## Calculated maximum atomic spin moment and gap between filled and empty levels of point defects in crystals that contain oxygen

This table gives the maximum atomic spin moment and gap between filled and empty levels for 17 point defects in crystals that contain oxygen. The values come from calculations with PBE+D3(BJ), done in CP2K. The structures used here come from an earlier relaxation with PBEsol.

| crystal | crystal structure | defect | max. spin moment of an atom (μB) | gap between filled and empty levels (eV) |
|---|---|---|---|---|
| LuAlGa2O6 | R3 | Zn-doped, cell of 40 atoms | 0.111 | 0.00 |
| ZnAl4CdO8 | F-43m | Cd-on-Al antisite, cell of 28 atoms | 0.160 | 0.00 |
| ZnCdO2 | P3m1 | N-doped, cell of 36 atoms | 0.410 | 0.00 |
| AlGa2InO6 | R3 | Pb-doped, cell of 40 atoms | 0.430 | 0.00 |
| KLaO2 | R-3m | K vacancy, cell of 27 atoms | 0.118 | 0.00 |
| LuAl3O6 | R3 | Hg-doped, cell of 40 atoms | 0.159 | 0.00 |
| Al3InO6 | R3 | Pb-doped, cell of 40 atoms | 0.435 | 0.00 |
| Ga2O3 | C2/m | 12.5% Hg | 0.170 | 0.00 |
| AlGaIn2O6 | R3 | Hg-doped, cell of 40 atoms | 0.120 | 0.00 |
| Sn3PbO4 | – | Sn vacancy (site 1 of 2), sheet, cell of 31 atoms | 0.433 | 0.39 |
| CdSeO3 | Pnma | 12.5% Sb | 0.417 | 0.46 |
| LiIO3 | P6_3 | 5.56% N | 0.868 | 0.81 |
| RbNaH2O2 | Pm | N-doped, cell of 36 atoms | 0.983 | 1.10 |
| Al3GaO6 | R3 | N-doped, cell of 40 atoms | 0.848 | 1.12 |
| AlGaO3 | Cc | P-doped, cell of 40 atoms | 0.869 | 1.18 |
| Si4SeN4O | Cm | N interstitial, cell of 31 atoms | 0.801 | 1.31 |
| SiO2 | P3_121 | H-doped, cell of 27 atoms | 0.751 | 1.67 |

The maximum atomic spin moment of N-doped RbNaH2O2 is 0.983 μB, the largest in the table. The maximum atomic spin moment of Zn-doped LuAlGa2O6 is 0.111 μB, the smallest. The gap between filled and empty levels and the maximum atomic spin moment tend to rise together. Where the gap between filled and empty levels is larger, the maximum atomic spin moment is mostly larger too. The tendency fails for H-doped SiO2 and N-doped RbNaH2O2. Of the two, H-doped SiO2 has the larger gap between filled and empty levels, with 1.67 eV against 1.10 eV. But the maximum atomic spin moment of H-doped SiO2 is smaller: 0.751 μB against 0.983 μB. The tendency also fails for CdSeO3 with 12.5% Sb and Pb-doped Al3InO6. Of the two, CdSeO3 with 12.5% Sb has the larger gap between filled and empty levels, 0.46 eV against 0.00 eV. Even so, its maximum atomic spin moment of 0.417 μB is smaller than the value of 0.435 μB for Pb-doped Al3InO6.